### Minimum direct gaps of crystals that contain selenium from calculation

The table below lists the minimum direct gaps of 6 crystals that contain selenium, calculated at the LDA level with CP2K. All calculations were carried out on structures that had been relaxed beforehand using r2SCAN+rVV10. Unlike the other columns, the mean atomic mass was obtained from the formula rather than from the calculations.

| crystal | structure | minimum direct gap (eV) | mean atomic mass (u) |
|---|---|---|---|
| Ge4TeSeS2 | Pm | 0.855 | 70 |
| Ge2Sb4Te5Se3 | Cm | 0.464 | 108 |
| Pb4TeSeS2 | Pm | 0.475 | 137 |
| Sn4TeSeS2 | Pm | 0.790 | 93 |
| MoSe2 | P-6m2 | 1.437 | 85 |
| ZnPbSe2 | P-6m2 | 0.412 | 108 |

A smaller minimum direct gap is mostly found in crystals whose mean atomic mass is higher. Not all pairs follow the trend. For Pb4TeSeS2, the mean atomic mass is higher than for ZnPbSe2 (137 u against 108 u), while the minimum direct gap of Pb4TeSeS2 (0.475 eV) is larger than that of ZnPbSe2 (0.412 eV). The minimum direct gap is largest for MoSe2 (1.437 eV) and smallest for ZnPbSe2 (0.412 eV). Replacing one element by its heavier group neighbour lowers the minimum direct gap at each step of the series Ge4TeSeS2 0.855 eV, Sn4TeSeS2 0.790 eV, Pb4TeSeS2 0.475 eV.